We calculated the mean nearest-neighbour distances of 17 crystals of space group Pm with PET-OMAD-S, using UPET, and collect the results in the table below. The column for the mean atomic mass contains values derived from the chemical formulae, not from the calculations.

| crystal | mean nearest-neighbour distance (Å) | mean atomic mass (u) |
|---|---|---|
| MgZnO2 | 1.970 | 30 |
| NbSiC2 | 1.931 | 36 |
| Si3Sn3N8 | 1.819 | 39 |
| Si11Ge5 | 2.364 | 42 |
| CoNi3Si4 | 2.256 | 43 |
| AlGa2InAs2P2 | 2.423 | 62 |
| AlGaSbP | 2.459 | 62 |
| CrAg6GeS8 | 2.277 | 64 |
| Mg5Zn5Au2 | 2.733 | 70 |
| MgZn2CdSe4 | 2.482 | 73 |
| Ca2In2SbAs | 2.882 | 84 |
| Al3In3Sb5N | 2.476 | 87 |
| Al2In2Sb3As | 2.633 | 90 |
| Sn4TeSeS2 | 2.686 | 93 |
| Sr6Ca3La5 | 3.656 | 96 |
| Zn2Cd2Te3S | 2.567 | 96 |
| SiGe2Sn4Pb | 2.610 | 107 |

A larger mean nearest-neighbour distance is, for most of the crystals, accompanied by a higher mean atomic mass. Comparing Ca2In2SbAs and Zn2Cd2Te3S shows a deviation from this behaviour, since Ca2In2SbAs combines a larger mean nearest-neighbour distance (2.882 Å against 2.567 Å) with a mean atomic mass that is lower (84 u against 96 u). With a mean nearest-neighbour distance of 3.656 Å, Sr6Ca3La5 stands at the upper end of the range, while Si3Sn3N8, at 1.819 Å, marks the lower end.